For 9 crystals of four elements, the density of states at the Fermi level and maximum atomic spin moment were calculated with r2SCAN using the unnamed plane-wave code, and the results are collected in the following table. Structural relaxation was done separately, with PBEsol, before the properties were calculated. The mean atomic mass is derived from the composition given by the formula, not from any calculation.

| crystal | mean atomic mass (u) | DOS at the Fermi level (states/eV per atom) | max. spin moment of an atom (μB) |
|---|---|---|---|
| Sr2Mn2ZnBi3 (I4mm) | 122 | 0.3 | 3.839 |
| Sr2Mn2ZnPb3 (I4mm) | 122 | 0.6 | 3.804 |
| Sr2Mn2ZnSn3 (I4mm) | 88 | 0.6 | 3.705 |
| Ba2FeHgS4 (P4/mmm) | 82 | 0.3 | 2.927 |
| Mn4Co4CN (P4/mmm) | 48 | 0.7 | 2.668 |
| Pr2TiMnO6 (Fm-3m) | 48 | 1.9 | 2.236 |
| Co4Ni4CN (P4/mmm) | 50 | 0.9 | 2.082 |
| Pr2TiCdO6 (Fm-3m) | 54 | 2.5 | 2.045 |
| Ca2TiCrO6 (P4/mmm) | 28 | 0.3 | 1.623 |

- In general, the mean atomic mass is higher where the maximum atomic spin moment is larger, with some exceptions.
- A case that does not fit is that of Mn4Co4CN and Pr2TiCdO6. The maximum atomic spin moment is 2.668 μB for Mn4Co4CN and 2.045 μB for Pr2TiCdO6, and the mean atomic mass is 48 u and 54 u, so the crystal with the larger maximum atomic spin moment here has the lower mean atomic mass.
- In this set, Sr2Mn2ZnBi3 stands at the top in maximum atomic spin moment, with 3.839 μB, and Ca2TiCrO6 at the bottom, with 1.623 μB.